Each row of the table is one of 7 crystals of two elements. The columns give the elastic constant C11, elastic constant C12, shear modulus and elastic constant C44 from PBEsol+D3 calculations. GPAW was used for all of them.

| crystal | C11 (GPa) | C12 (GPa) | shear modulus (GPa) | C44 (GPa) |
|---|---|---|---|---|
| BaS (rock salt) | 112 | 15 | 26.4 | 17.13 |
| ZnO (zinc blende) | 164 | 135 | 34.1 | 59.26 |
| GaAs (zinc blende) | 112 | 55 | 41.9 | 54.32 |
| GaP (zinc blende) | 136 | 67 | 50.2 | 64.80 |
| SnC (zinc blende) | 217 | 102 | 89.8 | 121.29 |
| GeC (zinc blende) | 336 | 124 | 152.4 | 194.10 |
| SiC (zinc blende) | 395 | 141 | 187.7 | 243.74 |

- The range of the shear modulus runs from 26.4 GPa for BaS to 187.7 GPa for SiC.
- The shear modulus and the elastic constant C44 tend to go together. A higher shear modulus mostly comes with a higher elastic constant C44.
- GaAs and ZnO do not fit the tendency. GaAs has a higher shear modulus (41.9 GPa, against 34.1 GPa for ZnO). Its elastic constant C44 is lower all the same (54.32 GPa, against 59.26 GPa).
- Down one group, in the series SiC 187.7 GPa, GeC 152.4 GPa, SnC 89.8 GPa, the shear modulus decreases steadily.